This table gives computed effective hole mass and minimum direct gap for 8 crystals of four elements. The calculations used SCAN as implemented in VASP 6.6.1. We used structures relaxed previously with PBE. The mean atomic mass is not a computed result. It follows directly from the chemical formula.

| crystal | structure | mean atomic mass (u) | hole mass (mₑ) | minimum direct gap (eV) |
|---|---|---|---|---|
| Zn2Cd3HgTe6 | P3m1 | 120 | 0.14 | 0.4 |
| GeSn2Te2Se | P3m1 | 107 | 0.11 | 0.4 |
| Ge4SnTe4S | R3m | 95 | 0.21 | 0.7 |
| Lu2TaNbO8 | P2 | 63 | 1.93 | 4.1 |
| AlBSbAs | P3m1 | 59 | 0.24 | 1.0 |
| LiTa2AgO6 | Cmmm | 57 | 0.98 | 1.9 |
| HfAl2PbO6 | Imm2 | 54 | 1.30 | 3.8 |
| BaZrAl2O6 | P4/mmm | 38 | 1.95 | 2.5 |

We observe a positive trend between the minimum direct gap and the effective hole mass. Exceptions may occur. Lu2TaNbO8 and BaZrAl2O6 run against this trend. Lu2TaNbO8 has the larger minimum direct gap (4.1 eV against 2.5 eV). Yet its effective hole mass is smaller (1.93 mₑ against 1.95 mₑ). At 1.95 mₑ, BaZrAl2O6 shows the largest effective hole mass of the set. GeSn2Te2Se shows the smallest, with 0.11 mₑ. The 4 crystals that contain oxygen have a mean effective hole mass of 1.54 mₑ. The remaining crystals average 0.17 mₑ.